Calculations with PBE in the unnamed code gave the distance to the site's neighbours, maximum atomic spin moment and change in volume per atom shown here for 8 ruthenium-doped crystals.

| crystal | crystal structure | defect | mean distance to neighbours (Å) | max. spin moment of an atom (μB) | change in volume (%) |
|---|---|---|---|---|---|
| FePd | R-3m | Ru-doped, cell of 32 atoms | 2.716 | 3.007 | 0.5 |
| FeNi2 | I4/mmm | Ru-doped, cell of 27 atoms | 2.532 | 2.718 | 0.8 |
| FeNi | Cmmm | Ru-doped, cell of 36 atoms | 2.546 | 2.713 | 0.7 |
| Fe | I4/mmm | Ru-doped, cell of 32 atoms | 2.525 | 1.792 | 1.2 |
| CoSi | CsCl type | Ru-doped, cell of 32 atoms | 2.479 | 0.756 | 1.4 |
| Co3Mo | P6_3/mmc | Ru-doped, cell of 24 atoms | 2.574 | 0.554 | 1.5 |
| TaCo2 | P6_3/mmc | Ru-doped, cell of 36 atoms | 2.450 | 0.531 | 0.8 |
| TiNbCo4 | F-43m | Ru-doped, cell of 24 atoms | 2.428 | 0.526 | 1.6 |

The distance to the site's neighbours is largest for Ru-doped FePd (2.716 Å) and smallest for Ru-doped TiNbCo4 (2.428 Å). Where the distance to the site's neighbours is larger, the maximum atomic spin moment is mostly larger as well. The tendency does not hold in every case. Compare Ru-doped Co3Mo and Ru-doped FeNi2: the former has the larger distance to the site's neighbours (2.574 Å against 2.532 Å), but its maximum atomic spin moment is smaller (0.554 μB against 2.718 μB). Among the 4 crystals that contain iron, the distance to the site's neighbours averages 2.580 Å. The other crystals average 2.483 Å.